For 11 crystals that contain molybdenum, the density of states near the Fermi level and volume per atom were calculated with TM, using VASP 6.6.1, and are collected in the following table. Unlike the other columns, the mean atomic mass follows from the formula and not from the calculations.

\begin{tabular}{lrrr}
\hline
crystal & mean atomic mass (u) & DOS within 0.2 eV of the Fermi level (states/eV per atom) & volume per atom (Å³) \\
\hline
TaMoN2 (Pmma) & 76 & 0.473 & 10.33 \\
ZrMo3CN3 (Amm2) & 54 & 0.505 & 10.63 \\
Ta3MoC4 (Pm-3m) & 86 & 0.396 & 10.85 \\
IrRuWMo (Pmmm) & 143 & 0.769 & 14.70 \\
TaMo2N3 (R32) & 69 & 0.522 & 10.34 \\
MoSiGe (F222) & 66 & 0.298 & 14.04 \\
PtMo3 (Pm-3n) & 121 & 1.035 & 15.41 \\
NiMo3 (Pm-3n) & 87 & 1.065 & 14.29 \\
AlIrWMo (Pmmm) & 125 & 0.469 & 14.76 \\
TaMoN2 (P-6m2) & 76 & 0.466 & 10.46 \\
NbMoN2 (P-6m2) & 54 & 0.461 & 10.45 \\
\hline
\end{tabular}

Of all crystals listed, PtMo3 has the largest volume per atom, at 15.41 Å³, and TaMoN2 (Pmma) the smallest, at 10.33 Å³. A tendency can be seen for the mean atomic mass to be higher where the volume per atom is larger. Against this tendency, ZrMo3CN3 has a larger volume per atom than TaMoN2 (Pmma) (10.63 Å³ against 10.33 Å³) and still a lower mean atomic mass (54 u against 76 u). MoSiGe and TaMoN2 (P-6m2) also depart from the tendency. Of the two, the larger volume per atom belongs to MoSiGe (14.04 Å³ versus 10.46 Å³), whereas the mean atomic mass of MoSiGe, 66 u, is lower than the 76 u of TaMoN2 (P-6m2). For the 5 crystals that contain nitrogen, the mean volume per atom is 10.44 Å³. For the remaining ones, it is 14.01 Å³.